Calculated electron affinity and ionisation energy for sheets that contain antimony

The table below lists the electron affinity and ionisation energy of 15 sheets that contain antimony, calculated with LDA in GPAW. These calculations start from structures relaxed with PBE+D3(BJ).

| crystal | form | electron affinity (eV) | ionisation energy (eV) |
|---|---|---|---|
| Sb4Te3Se3 | 2 layers | 4.91 | 5.2 |
| Sb4Te5Se | 2 layers | 4.42 | 4.8 |
| BiSb3Te5Se | single layer | 4.62 | 5.2 |
| AgSbBr4 | single layer | 4.91 | 6.2 |
| BiSbTe2Se | 3 layers | 4.61 | 4.9 |
| InSbTe2Se | 2 layers | 5.00 | 5.3 |
| BiSbTe3 | 3 layers | 4.46 | 4.8 |
| ScSbTe2Se | single layer | 4.82 | 5.0 |
| BiSbS3 | 2 layers | 5.30 | 5.9 |
| BiSbSe3 | 3 layers | 5.14 | 5.4 |
| BiSbTeSe2 | 3 layers | 5.08 | 5.5 |
| Sb2TeSe2 | single layer | 4.93 | 5.7 |
| Sb2TeSeS | 2 layers | 4.84 | 5.4 |
| BiSb3Te6 | single layer | 4.28 | 5.1 |
| Bi2Sb2Te5Se | 2 layers | 4.54 | 5.0 |

In general, the higher the ionisation energy, the larger the electron affinity, although the trend is not strict. Compare AgSbBr4 and BiSbSe3: the ionisation energy is 6.2 eV for AgSbBr4 and 5.4 eV for BiSbSe3, so AgSbBr4 has the higher ionisation energy. Its electron affinity, however, is smaller: 4.91 eV against 5.14 eV. For the 12 entries that contain tellurium, the ionisation energy averages 5.2 eV. For all other entries it averages 5.8 eV.